We calculate the density, formation energy and volume per atom of 6 crystals that contain niobium with PBEsol in VASP, and the table below gives the results. The column of mean atomic masses needs no calculation, since the formula fixes it.

| crystal | structure | density (g/cm³) | formation energy (eV/atom) | mean atomic mass (u) | volume per atom (Å³) |
|---|---|---|---|---|---|
| NbMoCN | Pmm2 | 8.5 | -0.727 | 54 | 10.442 |
| TiNbPb2O6 | Pmm2 | 8.5 | -2.275 | 65 | 12.670 |
| NbAuP2 | R-3m | 9.0 | -0.123 | 88 | 16.143 |
| Nb5Ge3 | I4/mcm | 8.7 | -0.551 | 85 | 16.296 |
| TaNbW | Amm2 | 15.1 | -0.051 | 153 | 16.817 |
| TaNbI8 | P422 | 4.9 | -0.618 | 129 | 43.937 |

TaNbI8 has the largest volume per atom in the table, 43.937 Å³, and NbMoCN has the smallest volume per atom, 10.442 Å³. We see volume per atom and mean atomic mass move together in most rows: a crystal with a larger volume per atom usually has a higher mean atomic mass. Nb5Ge3 and NbAuP2 go against this tendency: Nb5Ge3 has the larger volume per atom (16.296 Å³ against 16.143 Å³), yet its mean atomic mass is lower, 85 u against 88 u.